Electron affinity, band gap and ionisation energy of films that contain phosphorus

Calculated quantities: electron affinity, band gap and ionisation energy. Set: 9 films that contain phosphorus. Method: PBE+D3. Program: CP2K. Prior to these calculations, all structures were relaxed with PBE.

```
crystal             crystal structure    film  electron affinity (eV)  band gap (eV)  ionisation energy (eV)
Mg2PBr(11-20)                     R3m  12.7 Å                   4.477           0.90                    5.37
K3P(0001)                    P6_3/mmc  15.2 Å                   1.861           0.25                    2.11
Ga4SbAsP2(11-20)                  R3m  10.2 Å                   4.072           0.70                    4.77
Ga2AsP(11-20)                     R3m   4.0 Å                   3.705           1.78                    5.48
In3Sb2P(11-20)                   P3m1   6.8 Å                   4.292           0.49                    4.78
Al4AsP3(11-20)                    R3m   7.9 Å                   4.437           1.37                    5.80
Al2Ga3As3P2(11-20)                R3m   6.0 Å                   4.951           0.41                    5.36
CdSnSbP(11-20)                    R3m   4.4 Å                   4.251           0.98                    5.23
Ga2In2AsP3(11-20)                 R3m   4.1 Å                   3.692           1.87                    5.56
```

The data show a tendency for a larger band gap to go with a higher ionisation energy. The tendency does not hold for Ga4SbAsP2(11-20) compared with Al2Ga3As3P2(11-20). Although the band gap of Ga4SbAsP2(11-20) is larger (0.70 eV against 0.41 eV), its ionisation energy, 4.77 eV, is lower than the 5.36 eV of Al2Ga3As3P2(11-20). The largest band gap in the table belongs to Ga2In2AsP3(11-20) (1.87 eV), the smallest to K3P(0001) (0.25 eV). Averaged over the 5 crystals that contain arsenic, the band gap is 1.23 eV. Averaged over the rest, it is 0.66 eV.